## Table of formation energy, volume per atom and minimum optical phonon frequency for crystals of space group I-4m2

In the following table you will find 6 crystals of space group I-4m2 together with their formation energy, volume per atom and minimum optical phonon frequency. All of these numbers were calculated with MACE-MPA-0 in MACE.

```
crystal    formation energy (eV/atom)  volume per atom (Å³)  min. optical phonon at Γ (cm⁻¹)
ScPbSe2I                      −1.0081                 35.73                               31
Pb4TeSeS2                     −0.4874                 30.24                              −60
Sn4TeSeS2                     −0.3577                 27.79                              −95
GeSb2Se4                      −0.1611                 26.50                             −105
Ge4TeSeS2                     −0.1511                 22.61                             −113
LaFePtGe2                     −0.6857                 18.75                               77
```

The highest minimum optical phonon frequency in the table belongs to LaFePtGe2, at 77 cm⁻¹, and the lowest to Ge4TeSeS2, at −113 cm⁻¹. On the whole, the formation energy is lower where the minimum optical phonon frequency is higher, though not in every case. Compare LaFePtGe2 with ScPbSe2I. Although LaFePtGe2 has the higher minimum optical phonon frequency, 77 cm⁻¹ against 31 cm⁻¹, its formation energy of −0.6857 eV/atom is higher than that of ScPbSe2I, −1.0081 eV/atom. The series Ge4TeSeS2 −113 cm⁻¹, Sn4TeSeS2 −95 cm⁻¹, Pb4TeSeS2 −60 cm⁻¹ differs in a single element, taken from successive rows of one group, and the minimum optical phonon frequency grows from each member to the next. If I take the 3 crystals that contain sulfur, their minimum optical phonon frequencies average −89 cm⁻¹. For the rest of the table the average is 1 cm⁻¹.

In the table below I list a negative frequency wherever the calculation gave an imaginary one. An imaginary frequency means that the structure is not stable in this form.